We calculated the formation energy and minimum optical phonon frequency of 17 crystals that contain indium with PBEsol, using Quantum ESPRESSO, and collected the results in the table below. The mean atomic mass in the table comes straight from the formula, not from the calculations.

```
crystal,structure,mean atomic mass (u),formation energy (eV/atom),min. optical phonon at Γ (cm⁻¹)
Al2GaInN4,P3m1,36.82,-0.83,83.17
Ga3InSb4,P-4m2,101.38,-0.10,38.37
In2SbN,P-4m2,91.35,0.25,53.48
SrIn2P2,P6_3/mmc,75.84,-0.62,34.99
InBP2,R-3m,46.89,0.35,-25.56
Al2InN3,I4/mmm,35.13,-0.67,161.31
InAu2N,P4/mmm,130.69,0.75,-245.84
NaSrIn3P4,P-43m,64.33,-0.26,61.48
InCu2Ag,F-43m,87.45,0.06,117.34
GaInSbP,Pmm2,84.32,-0.13,48.52
ScAl2InO6,R3,30.97,-2.84,159.83
AlInB2N4,R3m,27.43,-0.49,92.18
AlInAsP,Pmm2,61.92,-0.34,76.41
Al2GaInN4,P2/m,36.82,-0.59,132.71
ScInO3,R32,41.55,-2.59,155.75
Ga3InSb4,P-43m,101.38,-0.10,43.26
AlInCu2O4,C2/m,41.61,-1.60,105.18
```

Broadly speaking, the crystals whose mean atomic mass is higher are the ones whose minimum optical phonon frequency is lower. The trend does not hold for In2SbN and InBP2. The mean atomic mass is 91.35 u for In2SbN and 46.89 u for InBP2, while the minimum optical phonon frequency is 53.48 cm⁻¹ for In2SbN, which is higher than the −25.56 cm⁻¹ of InBP2. Looking at the minimum optical phonon frequency, Al2InN3 comes out on top with 161.31 cm⁻¹, and InAu2N comes last with −245.84 cm⁻¹. The phonon frequencies are listed with imaginary values shown as negative numbers. Any such value tells us the structure isn't stable in this form. Keep in mind that these calculations say nothing about whether each crystal can actually be made. Some are known only on paper.